Here you will find 12 tungsten-doped crystals that contain boron together with their density of states near the Fermi level and distance to the site's neighbours. Every value comes from an r2SCAN calculation run in VASP.

| crystal | crystal structure | defect | DOS within 0.4 eV of the Fermi level (states/eV per atom) | mean distance to neighbours (Å) |
|---|---|---|---|---|
| CrB | Cmcm | W-doped, cell of 24 atoms | 0.63 | 2.25 |
| ZrB2 | P6/mmm | W-doped, cell of 24 atoms | 0.17 | 2.50 |
| ReB2 | P6_3/mmc | W-doped, cell of 24 atoms | 0.21 | 2.27 |
| TaB2 | P6/mmm | W-doped, cell of 24 atoms | 0.30 | 2.43 |
| ScB2 | P6/mmm | W-doped, cell of 24 atoms | 0.21 | 2.47 |
| HfB2 | P6/mmm | W-doped, cell of 24 atoms | 0.15 | 2.48 |
| VB2 | P6/mmm | W-doped, cell of 24 atoms | 0.37 | 2.33 |
| TiB | Pnma | W-doped, cell of 32 atoms | 0.45 | 2.37 |
| MoB | Cmcm | W-doped, cell of 28 atoms | 0.41 | 2.35 |
| NbB2 | P6/mmm | W-doped, cell of 54 atoms | 0.34 | 2.43 |
| TiB2 | P6/mmm | W-doped, cell of 24 atoms | 0.20 | 2.39 |
| Nb3B2 | P4/mbm | W-doped, cell of 30 atoms | 0.28 | 2.45 |

At the upper end of the distance to the site's neighbours range is W-doped ZrB2, with 2.50 Å. At the lower end is W-doped CrB, with 2.25 Å. On the whole, distance to the site's neighbours and density of states near the Fermi level move in opposite directions here: a larger distance to the site's neighbours usually comes with a lower density of states near the Fermi level. An example that goes the other way: the distance to the site's neighbours of W-doped NbB2 (2.43 Å) is larger than that of W-doped ReB2 (2.27 Å), and still W-doped NbB2 has a higher density of states near the Fermi level, 0.34 states/eV per atom compared with 0.21 states/eV per atom.